**Computed values for point defects in crystals that contain zirconium: defect formation energy and maximum shift of a host atom**

Each row of the table is one of 10 point defects in crystals that contain zirconium. The defect formation energy and maximum shift of a host atom are given for each. The calculations used PBEsol and were run in VASP.

```
crystal     crystal structure                                      defect  defect formation energy (eV)  max. shift of a host atom (Å)
Ba2ZrTiO6               Fm-3m         Ti-on-Zr antisite, cell of 40 atoms                         0.888                          0.152
ZrHfGe2O8                P422                 O vacancy, cell of 23 atoms                         4.175                          0.338
Zr3HfNbN5                  Cm  Zr vacancy (site 3 of 3), cell of 29 atoms                         3.061                          0.132
Zr6CN5                   Cmmm  Zr vacancy (site 3 of 4), cell of 23 atoms                         4.848                          0.103
Zr2HfTiO8                  Pm  Zr vacancy (site 2 of 2), cell of 23 atoms                        16.723                          0.358
Zr2TiPtSi4                 Pm         Zr-on-Ti antisite, cell of 32 atoms                         0.076                          0.082
ZrHfMo4                 F-43m                Mo vacancy, cell of 23 atoms                         3.430                          0.122
ZrV2              cubic Laves            H interstitial, cell of 25 atoms                        −0.851                          0.079
ZrTi3O8                    Pm  Ti vacancy (site 1 of 3), cell of 23 atoms                        13.906                          1.518
ZrHfO4                     Pc         Hf-on-Zr antisite, cell of 24 atoms                        −0.341                          0.021
```

A rough rule holds in this set. A higher defect formation energy tends to come with a larger maximum shift of a host atom. Treat it as a tendency only. Not every pair follows the trend. For the Zr vacancy in Zr6CN5 the defect formation energy is 4.848 eV and the maximum shift of a host atom is 0.103 Å. For the Ti-on-Zr antisite in Ba2ZrTiO6 they are 0.888 eV and 0.152 Å. So the Zr vacancy in Zr6CN5 has the higher defect formation energy, but its maximum shift of a host atom is smaller. Which crystal has the largest maximum shift of a host atom? It is the Ti vacancy in ZrTi3O8, at 1.518 Å. The smallest belongs to the Hf-on-Zr antisite in ZrHfO4, at 0.021 Å. We treat neutral defects only. Their energies assume the atoms come from, or go to, the pure elements.